### Table of change in volume per atom, maximum gap near the Fermi level and substitution energy: point defects in crystals that contain tungsten

This page collects calculated values of change in volume per atom, maximum gap near the Fermi level and substitution energy for 10 point defects in crystals that contain tungsten. All calculations were carried out in the unnamed code with r2SCAN+D3(BJ).

```
crystal   crystal structure                      defect  change in volume (%)  max. gap near the Fermi level (eV)  substitution energy (eV)
WSeS                  P-6m2   P-doped, cell of 24 atoms                -1.055                                 0.4                       1.4
WMoSe4                P-6m2  As-doped, cell of 24 atoms                -0.792                                 0.6                       1.6
W2Se3S                 P3m1   V-doped, cell of 24 atoms                -0.757                                 0.8                      -0.4
W3MoS8                P-6m2   V-doped, cell of 48 atoms                -0.671                                 0.8                       0.0
WMoSeS3                P3m1  Nb-doped, cell of 24 atoms                 0.363                                 0.6                      -1.0
WMoTe2S2                 Cm  Al-doped, cell of 36 atoms                 0.408                                 0.4                       2.7
W4Te3S5                  Cm  Ta-doped, cell of 24 atoms                 0.422                                 0.7                      -1.1
WSe2               P6_3/mmc  Ge-doped, cell of 54 atoms                 0.998                                 0.4                       4.2
W4Se7S                   Pm   I-doped, cell of 24 atoms                 1.309                                 0.8                       2.0
WS2                P6_3/mmc  Zr-doped, cell of 24 atoms                 2.129                                 0.4                      -0.7
```

Comparing the maximum gap near the Fermi level with the change in volume per atom across the table reveals no consistent pattern. Of all entries, Zr-doped WS2 shows the largest change in volume per atom (2.129 %). At the other end stands P-doped WSeS, with -1.055 %. Each defect is neutral, and its energy is stated for atoms exchanged with the pure elements.